Calculated bulk modulus, volume per atom, density and Poisson's ratio of crystals that contain palladium

The table below gives the calculated bulk modulus, volume per atom, density and Poisson's ratio of 11 crystals that contain palladium, obtained with SevenNet-0 in SevenNet.

```
crystal             bulk modulus (GPa)  volume per atom (Å³)  density (g/cm³)  Poisson's ratio
Fe3Co4Pd4Pt (Pmm2)                 137                 13.23            10.71            0.339
Sr3CaIn2Pd4 (P1)                    48                 25.70             6.19            0.375
MgPd2Pt5 (I4/mmm)                  185                 15.66            16.07            0.391
PdPt2RuGe4 (Pm)                    124                 16.54            11.15            0.401
NaPd4Sb2 (R-3m)                     62                 20.26             8.11            0.405
CoPdPt6Si8 (Pm)                    161                 14.89            10.88            0.406
CrPdSb2 (P-3m1)                     99                 20.98             7.95            0.411
Pd3PtSi8 (Pm-3m)                   121                 16.53             6.19            0.424
Pd6Si2Ge (P-62c)                   162                 14.93             9.49            0.425
PdPtTeSe (Pmm2)                     86                 24.45             8.63            0.437
CoNi2PdSi8 (Pmm2)                  148                 13.92             5.04            0.445
```

In most cases a crystal with a larger volume per atom has a lower bulk modulus. One exception is MgPd2Pt5, whose volume per atom of 15.66 Å³ is larger than the 13.23 Å³ of Fe3Co4Pd4Pt, whilst its bulk modulus, 185 GPa, is higher than 137 GPa. Of these crystals, MgPd2Pt5 has the highest bulk modulus, at 185 GPa, whilst Sr3CaIn2Pd4 has the lowest bulk modulus, at 48 GPa. The mean bulk modulus is 148 GPa for the 4 crystals that contain silicon and 106 GPa for the others.

These calculations say nothing about whether every crystal here can be made, and some are known only on paper.